### Minimum optical phonon frequency and density for crystals of space group P4_32_12, as calculated

For 8 crystals of space group P4_32_12, the table gives the minimum optical phonon frequency and density. These are calculated values, obtained with PBE in VASP. We include the mean atomic mass for reference. It comes from the chemical formula, not from the calculations.

| crystal | min. optical phonon at Γ (cm⁻¹) | mean atomic mass (u) | density (g/cm³) |
|---|---|---|---|
| TeSe2 | 33 | 95.18 | 4.848 |
| Ge | 49 | 72.63 | 5.613 |
| TeS2 | 36 | 63.91 | 3.752 |
| TeO2 | 58 | 53.20 | 5.613 |
| GeO2 | 67 | 34.88 | 3.671 |
| Si | 104 | 28.09 | 2.540 |
| SiO2 | 39 | 20.03 | 2.165 |
| CO2 | 156 | 14.67 | 3.111 |

The minimum optical phonon frequency and the mean atomic mass tend to move in opposite directions: crystals with a higher minimum optical phonon frequency usually have a lower mean atomic mass. TeO2 and SiO2 go against the tendency. Although the minimum optical phonon frequency of TeO2 is higher (58 cm⁻¹ versus 39 cm⁻¹), its mean atomic mass is higher than that of SiO2 (53.20 u versus 20.03 u). The mean minimum optical phonon frequency is 42 cm⁻¹ for the 3 crystals that contain tellurium and 83 cm⁻¹ for all the others.